Results for crystals of space group Fm-3m: net spin moment per atom and volume per atom

Using VASP 6.6.1 at the PBE level, I obtained the net spin moment per atom and volume per atom of 15 crystals of space group Fm-3m, as listed below. The column of mean atomic mass needs no calculation, since the formula determines it.

| crystal | net moment per atom (μB) | volume per atom (Å³) | mean atomic mass (u) |
|---|---|---|---|
| Cs2CdMoF6 | 0.200 | 24.76 | 58.82 |
| Ti3Nb | 0.376 | 17.36 | 59.13 |
| Zr9Ga14Fe7 | 0.000 | 16.87 | 72.94 |
| Ba2CaOsO6 | 0.196 | 15.04 | 60.10 |
| Cr3Ir20C6 | 0.194 | 12.78 | 140.43 |
| Sc6Co16Si7 | 0.183 | 12.72 | 48.60 |
| In2Fe21P6 | 1.446 | 12.26 | 54.77 |
| Ta6Co16Si7 | 0.000 | 11.98 | 76.73 |
| BaSrMn2O6 | 0.600 | 11.82 | 43.08 |
| V2Fe21P6 | 1.163 | 11.55 | 50.36 |
| In3Co20B6 | 0.658 | 10.43 | 54.76 |
| V6Be15Cu8 | 0.000 | 10.06 | 32.73 |
| Ni21Sb2C6 | 0.000 | 9.95 | 53.38 |
| Co21Re2B6 | 0.638 | 9.76 | 57.75 |
| Cr6Be15Cu8 | 0.000 | 9.71 | 32.95 |

Knowing the net spin moment per atom of a crystal in this table tells me little about its volume per atom. PBE usually gives volumes slightly larger than measured, and so densities slightly too low.